## Table of density and mean nearest-neighbour distance, crystals of three elements

This table holds calculated density and mean nearest-neighbour distance for 16 crystals of three elements. The calculations used r2SCAN as implemented in VASP 6.6.1. Unlike the other columns, the mean atomic mass follows directly from the formula.

```
crystal          structure  density (g/cm³)  mean atomic mass (u)  mean nearest-neighbour distance (Å)
MgAgP               P4/nmm            5.128                    54                                2.613
MgTi4O8               R-3m            3.903                    26                                2.002
Cd2NF                P-3m1            7.265                    64                                2.391
In2CdSe4             P-42m            5.319                    94                                2.619
Si2GeC                Cmm2            3.886                    35                                2.059
MgCdTe2              P-3m1            5.931                    98                                3.002
Cs5KS6                Amm2            3.215                    75                                2.774
Tl4SeS3               Fmm2            7.508                   124                                2.798
Y3Sc4N7                 Cm            5.019                    39                                2.278
Cd5Se4S                R3m            5.360                    91                                2.622
ScAlN2                P3m1            3.346                    25                                1.939
SrPd2Sb2            I4/mmm            7.587                   109                                2.851
Mg2ZnO3               P3m1            3.799                    27                                1.970
ZrTiAl6               I4mm            3.816                    38                                2.778
RbHgF3    cubic perovskite            6.041                    69                                2.464
Na2NiF6              Fm-3m            3.499                    24                                1.966
```

ScAlN2 sits at the bottom in mean nearest-neighbour distance with 1.939 Å. MgCdTe2 sits at the top with 3.002 Å. Where the mean atomic mass is higher, the mean nearest-neighbour distance is usually larger too. One case against the trend: for RbHgF3 the mean atomic mass is 69 u and the mean nearest-neighbour distance is 2.464 Å, for ZrTiAl6 the mean atomic mass is 38 u and the mean nearest-neighbour distance is 2.778 Å. The higher mean atomic mass here comes with the smaller mean nearest-neighbour distance. Likewise, In2CdSe4 has a higher mean atomic mass than Cs5KS6 (94 u, 75 u), and still its mean nearest-neighbour distance of 2.619 Å is smaller than the 2.774 Å found for Cs5KS6.